### Calculated values of volume per atom and Poisson's ratio for a set of crystals that contain hafnium

For this table we calculated the volume per atom and Poisson's ratio of 13 crystals that contain hafnium, using PET-OMat-S as implemented in UPET 0.3.1.

| crystal | structure | volume per atom (Å³) | Poisson's ratio |
|---|---|---|---|
| HfCrN2 | P3m1 | 12.76 | 0.34 |
| ZrHf2NiSi4 | Pm | 16.30 | 0.32 |
| HfTi2NbN4 | P2/m | 10.50 | 0.28 |
| HfVO4 | R-3m | 10.09 | 0.31 |
| ZrHfTi2Si8 | C222 | 15.40 | 0.22 |
| ZrHfCo4Si4 | C2/m | 13.46 | 0.27 |
| Zr2HfTiN4 | P4/mmm | 11.48 | 0.27 |
| HfNb2VO8 | Pmmm | 12.13 | 0.33 |
| Hf3VO8 | Immm | 12.13 | 0.30 |
| Hf2TiCrN4 | P2/m | 10.51 | 0.25 |
| Hf3V2N5 | Immm | 10.69 | 0.28 |
| ZrHfTaN3 | P2_1/m | 11.50 | 0.32 |
| HfW2SnN4O4 | Cm | 14.16 | 0.35 |

We see no clear connection between volume per atom and Poisson's ratio across these crystals. The highest Poisson's ratio in this set belongs to HfW2SnN4O4 (0.35). The lowest belongs to ZrHfTi2Si8 (0.22).